Calculations with r2SCAN in GPAW 26.7.0 gave the gap between filled and empty levels and maximum atomic spin moment of 17 point defects in crystals that contain oxygen, which are collected in the table.

```
crystal    crystal structure                                      defect  gap between filled and empty levels (eV)  max. spin moment of an atom (μB)
AgReO4                I4_1/a                   W-doped, cell of 24 atoms                                     0.000                               0.2
KNbO3                    R3m                  Ti-doped, cell of 35 atoms                                     0.000                               0.1
HfWO5                     C2   O vacancy (next to 2 W), cell of 27 atoms                                     0.440                               0.6
Mg2ZnO3                P-6m2                                      25% Cu                                     0.000                               0.7
YAlO3                    R32                  Zr-doped, cell of 40 atoms                                     1.225                               0.5
MgMoO4                  P2/c                                     6.25% P                                     0.520                               0.8
ZrHf2TiO8                I-4                  Sc-doped, cell of 24 atoms                                     0.000                               0.1
ZrO2                P4_2/nmc                                     6.25% P                                     0.767                               0.2
MgZn3O4                 P3m1                  Mn-doped, cell of 32 atoms                                     0.377                               4.3
TiO2                    Pbcn                   V-doped, cell of 24 atoms                                     0.881                               0.9
MgTiO3                   R-3                                     8.33% P                                     1.128                               0.3
Sc2AlInO6                 R3                In vacancy, cell of 39 atoms                                     0.743                               0.4
NiP2O6                  C2/c  Ni vacancy (site 2 of 2), cell of 35 atoms                                     0.190                               2.0
Sr2NiWO6                I4/m                                     8.33% N                                     0.000                               1.5
ZrHfO4                    Pc                  La-doped, cell of 24 atoms                                     0.682                               0.4
HfO2                I4_1/amd                Hf vacancy, cell of 29 atoms                                     1.007                               0.5
ZnO              zinc blende                  As-doped, cell of 32 atoms                                     0.000                               0.2
```

The gap between filled and empty levels does not follow the maximum atomic spin moment in any evident way here. Of the crystals listed, 3 contain zinc. Their mean maximum atomic spin moment is 1.7 μB, while that of the others is 0.6 μB.